This table covers 9 crystals of four elements. Listed are Young's modulus, elastic constant C12 and band gap, calculated at the LDA level with VASP.

```
crystal    structure  Young's modulus (GPa)  C12 (GPa)  band gap (eV)
Sr2TiMnO6     P4/mmm                 314.59     117.36           0.00
Ba2TaFeO6     P4/mmm                 238.67     103.19           0.00
Al5SbAs3P        R3m                  98.72      45.83           0.29
YScAlN3         P3m1                 326.11     138.61           0.15
CsKHI           P4mm                   8.87       9.49           2.74
YScGaN3         P3m1                 233.26     150.34           0.65
Al2GaInP4       P3m1                 110.34      57.38           1.11
BeCdSeS         P3m1                  75.76      47.72           1.82
YScInN3         P3m1                 282.60     120.53           1.06
```

Elastic constant C12 is highest for YScGaN3 (150.34 GPa) and lowest for CsKHI (9.49 GPa). Crystals with a higher Young's modulus mostly have a higher elastic constant C12 as well. Compare Sr2TiMnO6 and YScGaN3: Sr2TiMnO6 has the higher Young's modulus (314.59 GPa, 233.26 GPa), yet its elastic constant C12 of 117.36 GPa is lower than that of YScGaN3, 150.34 GPa. The 3 crystals that contain yttrium have a mean elastic constant C12 of 136.49 GPa. The others average 63.49 GPa. Down the group, elastic constant C12 does not change in one direction: YScAlN3 138.61 GPa, YScGaN3 150.34 GPa, YScInN3 120.53 GPa.